For 9 crystals that contain carbon I calculated the band gaps with mBJ, using VASP 6.6.1. The results are in the table below. The crystal structures were relaxed with HSE06 before these calculations. Mean atomic masses are not from the calculations but from the formulas.

```
crystal    structure  band gap (eV)  mean atomic mass (u)
Na3LiC2O6      P-6m2          7.457                  16.3
NaLiCO3     P6_3/mmc          7.178                  15.0
NaLi3C2O6      P-3m1          7.082                  13.7
Li2CO3      P6_3/mmc          6.836                  12.3
MgCN2          I-42d          6.204                  16.1
ZnCN2           R-3m          3.697                  26.4
Na4P3C4N        Pmm2          3.088                  20.6
Al4C3           R-3m          2.022                  20.6
Ga4C3           R-3m          1.010                  45.0
```

Sorting by band gap puts the crystals roughly, but not exactly, in order of falling mean atomic mass. One exception is Na3LiC2O6: its band gap is larger than that of Li2CO3 (7.457 eV against 6.836 eV), yet its mean atomic mass is higher (16.3 u against 12.3 u). Of all entries, Na3LiC2O6 has the largest band gap, at 7.457 eV, and Ga4C3 has the smallest, at 1.010 eV. Of the entries, 4 contain oxygen. Their mean band gap is 7.138 eV, while the other crystals come to 3.204 eV.